## Table of densities for crystals that contain selenium

I calculated the densities of 17 crystals that contain selenium with r2SCAN+D3(BJ), using GPAW, and put the results in the table below. I didn't compute the mean atomic mass. It is simply worked out from the formula.

| crystal | structure | density (g/cm³) | mean atomic mass (u) |
|---|---|---|---|
| WTeSe | P-3m1 | 9.5 | 130.1 |
| PtSeS | P3m1 | 8.6 | 102.0 |
| ReWSe2S2 | P-6m2 | 8.5 | 98.7 |
| HgSe | wurtzite | 7.9 | 139.8 |
| HfWSe2S2 | P3m1 | 7.6 | 97.4 |
| Hf3Se5S | P31m | 7.2 | 106.9 |
| W3MoSeS7 | Pm | 7.2 | 79.2 |
| ZnHgSe2 | P6_3mc | 6.9 | 106.0 |
| PtSnSe2S2 | P2/m | 6.6 | 89.3 |
| HfTiSe4 | P2/m | 6.4 | 90.4 |
| Mo2SeS3 | Cm | 5.5 | 61.2 |
| NbSnSe2S2 | P3m1 | 5.4 | 72.3 |
| GeSnSe3S | Pm | 5.4 | 76.7 |
| In2SeS | P-3m1 | 5.1 | 85.2 |
| SiSnSe3S | P3m1 | 5.0 | 69.3 |
| MgSnTeSe | P-6m2 | 4.1 | 87.4 |
| AlSe | P6_3mc | 3.5 | 53.0 |

The density ranges from 3.5 g/cm³ for AlSe up to 9.5 g/cm³ for WTeSe. In general, the mean atomic mass and the density go up together here. Where the mean atomic mass is higher, the density tends to be higher too.

It doesn't hold for every pair. For MgSnTeSe I get a mean atomic mass of 87.4 u and a density of 4.1 g/cm³, for Mo2SeS3 a mean atomic mass of 61.2 u and a density of 5.5 g/cm³, so MgSnTeSe has the higher mean atomic mass but its density is lower. The density of MgSnTeSe is lower than that of Mo2SeS3 despite its heavier atoms, simply because the volume per atom of MgSnTeSe is 35.4 Å³, against 18.4 Å³ for Mo2SeS3. Averaged over the 4 crystals that contain tungsten, the density is 8.2 g/cm³. For the rest it is 6.0 g/cm³. As a caveat, this kind of calculation can't tell which of these crystals can be made, and a few exist only on paper.